### Calculated distance to the site's neighbours and density of states near the Fermi level for point defects in crystals that contain tin

Here are 6 point defects in crystals that contain tin, each with its distance to the site's neighbours and density of states near the Fermi level. None of these numbers is measured. They come from r2SCAN calculations that I ran in the unnamed code.

| crystal | crystal structure | defect | mean distance to neighbours (Å) | DOS within 0.4 eV of the Fermi level (states/eV per atom) |
|---|---|---|---|---|
| Ge2Sn3 | Cm | Sb-doped, cell of 30 atoms | 3.163 | 0.4 |
| Au5Sn | R32 | Bi-doped, cell of 24 atoms | 3.043 | 0.3 |
| CuSn3O4 | – | 25% As, sheet | 2.335 | 0.3 |
| Sn | diamond | 6.25% Al | 2.696 | 0.2 |
| Si3Ge3SnC | Pmm2 | 16.7% Al | 2.169 | 0.1 |
| Si4Ge5Sn | R3m | Ga-doped, cell of 40 atoms | 2.429 | 0.1 |

The distance to the site's neighbours and the density of states near the Fermi level largely move in step: the larger the one, the higher the other, as a rule. The tendency does not hold for Sn with 6.25% Al compared with CuSn3O4 with 25% As. Although the distance to the site's neighbours of Sn with 6.25% Al is larger (2.696 Å against 2.335 Å), its density of states near the Fermi level, 0.2 states/eV per atom, is lower than the 0.3 states/eV per atom of CuSn3O4 with 25% As.